For 8 films with (10-10) faces we have calculated the minimum direct gap and ionisation energy with LDA, using GPAW, and the results are collected in the following table. All crystal structures had first been relaxed with r2SCAN, and the calculations were then carried out on those structures.

| crystal | crystal structure | film | minimum direct gap (eV) | ionisation energy (eV) |
|---|---|---|---|---|
| SiC(10-10) | wurtzite | 8.0 Å, H-capped | 3.1 | 5.112 |
| ZnS(10-10) | wurtzite | 9.8 Å | 2.2 | 6.250 |
| AlP(10-10) | wurtzite | 10.0 Å | 1.9 | 5.746 |
| ZnSe(10-10) | wurtzite | 7.0 Å | 1.7 | 5.920 |
| KSnAs(10-10) | P6_3mc | 3.6 Å | 0.9 | 4.414 |
| MgZnO2(10-10) | R-3m | 5.2 Å | 0.6 | 4.287 |
| Ge(10-10) | P6_3/mmc | 13.9 Å, H-capped | 0.5 | 4.210 |
| Al2Ga3SbAs3N3(10-10) | P31m | 15.4 Å | 0.4 | 4.648 |

The ionisation energy ranges from 4.210 eV for Ge(10-10) up to 6.250 eV for ZnS(10-10). The table suggests that the ionisation energy generally follows the minimum direct gap: crystals whose minimum direct gap is larger mostly have an ionisation energy that is higher too. Looking closely, SiC(10-10) and ZnSe(10-10) do not fit the pattern. The minimum direct gap is 3.1 eV for SiC(10-10) and 1.7 eV for ZnSe(10-10), while the ionisation energy is 5.112 eV for SiC(10-10) and 5.920 eV for ZnSe(10-10), so the ionisation energy of SiC(10-10) is lower.